This table contains the mean nearest-neighbour distance and formation energy of 12 crystals of space group R3m. All values were obtained from calculations with PET-OMat-S in UPET.

```
crystal     mean nearest-neighbour distance (Å)  formation energy (eV/atom)
Mn2NiPdSb2                                 2.58                     -0.2353
CaAlSbS                                    2.52                     -0.9835
V2NiMoSi2                                  2.43                     -0.1109
Hg5Se4S                                    2.68                     -0.1759
VInGeC                                     2.09                      0.6770
CuPdSi3Ge                                  2.45                     -0.0032
Nb4W3                                      2.77                      0.3388
Y2Sc2InN5                                  2.34                     -1.4111
AlCu3Ag                                    2.59                      0.0064
HgZnTe2                                    2.73                     -0.2956
MgHgS2                                     2.50                     -0.7629
Si3Ge5                                     2.43                      0.0209
```

The largest mean nearest-neighbour distance in the table belongs to Nb4W3, at 2.77 Å, while the smallest is that of VInGeC, at 2.09 Å. There is no evident relation in this table between the mean nearest-neighbour distance of a crystal and its formation energy.